The table below covers 10 point defects in crystals that contain palladium and gives the density of states near the Fermi level, maximum shift of a host atom and defect formation energy of each. r2SCAN calculations in the unnamed plane-wave code supply every value.

```
crystal,crystal structure,defect,DOS within 0.4 eV of the Fermi level (states/eV per atom),max. shift of a host atom (Å),defect formation energy (eV)
Ni2Pd2Si3Ge,Pm,"Si vacancy (site 3 of 3), cell of 31 atoms",0.258,0.21,0.993
Cu2AuPd6Sn3,Pmmm,"Cu-on-Sn antisite (next to 2 Au, 2 Cu and 8 Pd), cell of 24 atoms",0.329,0.20,0.476
Pd5PtSi2Ge,Pm,"Si vacancy (next to 8 Pd and 1 Pt), cell of 26 atoms",0.333,0.19,2.712
ScPd7As2,I4/mmm,"As vacancy, cell of 29 atoms",0.337,0.11,1.763
MnPd2,Pnma,"Pd vacancy (site 2 of 2), cell of 23 atoms",0.347,0.08,0.968
ThAl8Pd4,I4/mmm,"Th-on-Pd antisite, cell of 26 atoms",0.352,1.01,4.951
ScPd6Sb,P4/mmm,"O interstitial, cell of 33 atoms",0.403,0.34,0.103
LaGa3Pd2,P6/mmm,"Ga vacancy, cell of 35 atoms",0.422,0.08,1.517
LuInPd,P-62m,"Pd-on-Lu antisite, cell of 27 atoms",0.534,0.40,1.636
Pd2Rh,CdI2 type,"Pd vacancy, cell of 26 atoms",1.602,0.08,1.262
```

The Pd vacancy in Pd2Rh has the highest density of states near the Fermi level in the table, at 1.602 states/eV per atom, and the Si vacancy in Ni2Pd2Si3Ge has the lowest, at 0.258 states/eV per atom. We see no clear link between the density of states near the Fermi level and the maximum shift of a host atom across this table. The defects are neutral, and their energies refer to atoms exchanged with the pure elements.